Using Quantum ESPRESSO at the PBEsol level, the maximum zone-centre phonon frequency without LO shift and density were computed for 15 crystals that contain hafnium, and the table below reports them.

<table>
<tr><th>crystal</th><th>structure</th><th>max. phonon at Γ, no LO shift (cm⁻¹)</th><th>density (g/cm³)</th></tr>
<tr><td>HfTiN2O</td><td>I4mm</td><td>809</td><td>5.79</td></tr>
<tr><td>HfGeO4</td><td>Pmmn</td><td>766</td><td>8.35</td></tr>
<tr><td>BaHf2SnO6</td><td>Pmm2</td><td>723</td><td>8.24</td></tr>
<tr><td>Ba2HfTiO6</td><td>Amm2</td><td>712</td><td>7.28</td></tr>
<tr><td>ZrHf3O8</td><td>P-4m2</td><td>662</td><td>9.54</td></tr>
<tr><td>Hf2SN2</td><td>P-3m1</td><td>621</td><td>9.88</td></tr>
<tr><td>ZrHf2C2N</td><td>I4mm</td><td>617</td><td>11.11</td></tr>
<tr><td>HfPtRuSi2</td><td>I-4m2</td><td>576</td><td>11.60</td></tr>
<tr><td>ZrHfSe2O2</td><td>Pmm2</td><td>479</td><td>6.49</td></tr>
<tr><td>HfNi2</td><td>cubic Laves</td><td>361</td><td>12.33</td></tr>
<tr><td>HfAlCu2</td><td>Heusler</td><td>264</td><td>9.58</td></tr>
<tr><td>HfTa2</td><td>cubic Laves</td><td>238</td><td>15.45</td></tr>
<tr><td>HfIr3</td><td>Cu3Au type</td><td>179</td><td>20.80</td></tr>
<tr><td>HfRu</td><td>CsCl type</td><td>171</td><td>14.08</td></tr>
<tr><td>Hf2Hg</td><td>I4/mmm</td><td>157</td><td>14.70</td></tr>
</table>

The highest density in this set belongs to HfIr3 (20.80 g/cm³), and the lowest density belongs to HfTiN2O (5.79 g/cm³). Across the table, crystals with a higher density mostly have a lower maximum zone-centre phonon frequency without LO shift, although the link is not strict. A counterexample appears with ZrHf3O8 and ZrHfSe2O2: with 9.54 g/cm³ against 6.49 g/cm³, ZrHf3O8 has the higher density, and still its maximum zone-centre phonon frequency without LO shift is higher, at 662 cm⁻¹ compared with 479 cm⁻¹. With density values of 9.54 g/cm³ and 9.58 g/cm³, ZrHf3O8 and HfAlCu2 are close in this respect, but their maximum zone-centre phonon frequency without LO shift values of 662 cm⁻¹ and 264 cm⁻¹ set them clearly apart. For the 6 entries that contain oxygen, the density averages 7.62 g/cm³, compared with 13.28 g/cm³ for all other entries.